The table holds 10 crystals that contain iodine. It lists their density and volume per atom. UPET 0.3.1 was used to compute these with PET-MAD-S 1.6. Mean atomic mass is taken from the formula. It is not part of the computed results.

```
crystal               mean atomic mass (u)  density (g/cm³)  volume per atom (Å³)
CsScI4 (Cmmm)                       114.24             3.80                  50.0
LaI3 (P6_3/m)                       129.90             5.39                  40.0
Cs2RbI3 (I4/mmm)                    122.00             3.62                  56.0
KSn2I5 (I4/mcm)                     113.88             4.75                  39.8
BaICl (half-Heusler)                 99.89             4.06                  40.9
Cs2SnPbI6 (P4/m)                    135.31             4.65                  48.4
MgInSe2I (P2/m)                      84.79             4.85                  29.0
PbIF (P4/nmm)                       117.70             7.19                  27.2
KI (Cmcm)                            83.00             3.32                  41.5
Na3ScI6 (Fm-3m)                      87.53             3.53                  41.1
```

The volume per atom mostly falls as the density grows. A few crystals may break this pattern. Compare CsScI4 with KI. The density is higher for CsScI4, at 3.80 g/cm³ against 3.32 g/cm³. The volume per atom of CsScI4, 50.0 Å³, is nevertheless larger than that of KI, 41.5 Å³. The volume per atom of CsScI4 is larger than that of KI. Yet CsScI4 is the denser of the two. Its atoms are heavier on average, with 114.24 u against 83.00 u. Density is the mean atomic mass over the volume per atom. So the heavier atoms explain the result. Another exception follows from Cs2SnPbI6 and Na3ScI6. For Cs2SnPbI6, the density is 4.65 g/cm³. For Na3ScI6, it is 3.53 g/cm³. So Cs2SnPbI6 has the higher density. The volume per atom of Cs2SnPbI6, however, is larger: 48.4 Å³ against 41.1 Å³. Density is mean atomic mass over volume per atom. The atoms of Cs2SnPbI6 take up more room than those of Na3ScI6. But they are heavier on average, 135.31 u against 87.53 u. The higher mass wins. Hence Cs2SnPbI6 is the denser crystal. Of all crystals here, PbIF has the highest density. Its value is 7.19 g/cm³. The lowest density is that of KI, at 3.32 g/cm³.